Results for crystals of space group Cm that contain antimony: formation energy and volume per atom

Calculations with PET-OMAD-S, carried out in UPET, gave the formation energy and volume per atom of 19 crystals of space group Cm that contain antimony shown in the table.

| crystal | formation energy (eV/atom) | volume per atom (Å³) |
|---|---|---|
| GeSnSb4Se8 | -0.2101 | 26.90 |
| Ga4SbAs2P3 | -0.1503 | 22.71 |
| Ga5In2Sb5As2 | -0.1301 | 28.32 |
| AlIn3Sb4 | -0.0790 | 33.07 |
| Ge2Sb2Se5 | -0.2209 | 25.17 |
| TaNbSb2 | -0.1275 | 20.72 |
| Mg6Bi3Sb | -0.2748 | 27.08 |
| GaIn4Sb3P2 | -0.1195 | 29.33 |
| Al3Ga3Sb4As2 | -0.1707 | 26.79 |
| B4Sb3P | 0.2581 | 16.07 |
| In3SbTe5Se | -0.2446 | 29.26 |
| Ga4SbAs2P | -0.2591 | 23.35 |
| AlGa2Sb3 | -0.1200 | 28.72 |
| Ga3In2SbAs4 | -0.2172 | 25.96 |
| Bi3SbTe5Se | -0.2168 | 32.18 |
| AlSb | 0.1517 | 24.36 |
| Ge2Sb2Te5 | -0.0688 | 29.85 |
| Al2Ga2InSb5 | -0.1054 | 29.89 |
| Sb4AsPS4 | -0.1829 | 22.86 |

Of the crystals in the table, B4Sb3P had the highest formation energy (0.2581 eV/atom) and Mg6Bi3Sb the lowest formation energy (-0.2748 eV/atom). The volume per atom and the formation energy did not show any consistent trend with respect to each other in this set.